### Density and mean nearest-neighbour distance in crystals of two elements, calculated values

Calculated data: density and mean nearest-neighbour distance of 10 crystals of two elements. Method: PET-OMat-S. Program: UPET. Mean atomic mass does not depend on the calculations. The formula fixes it.

```
crystal    structure  density (g/cm³)  mean nearest-neighbour distance (Å)  mean atomic mass (u)
AlN      zinc blende              3.2                               1.9061                    20
Si5C           P-3m1              2.3                               2.1759                    25
Ca3P2          P-3m1              2.3                               2.8801                    36
Sr2N            R-3m              3.5                               2.6183                    63
Ni3Ru           R-3m              9.8                               2.5082                    69
NbMo2         P4/mmm              9.5                               2.7676                    95
AlW             Cmmm             11.3                               2.6981                   105
TaMo4           R-3m             11.6                               2.7399                   113
In2Au3         P-3m1             12.4                               2.8339                   164
BiSb     zinc blende              6.0                               3.0951                   165
```

A higher mean atomic mass mostly goes with a larger mean nearest-neighbour distance in this table. Compare AlW with Ca3P2. AlW has the higher mean atomic mass (105 u against 36 u), but its mean nearest-neighbour distance is smaller (2.6981 Å against 2.8801 Å). For mean nearest-neighbour distance, the top value is 3.0951 Å, for BiSb. The bottom value is 1.9061 Å, for AlN.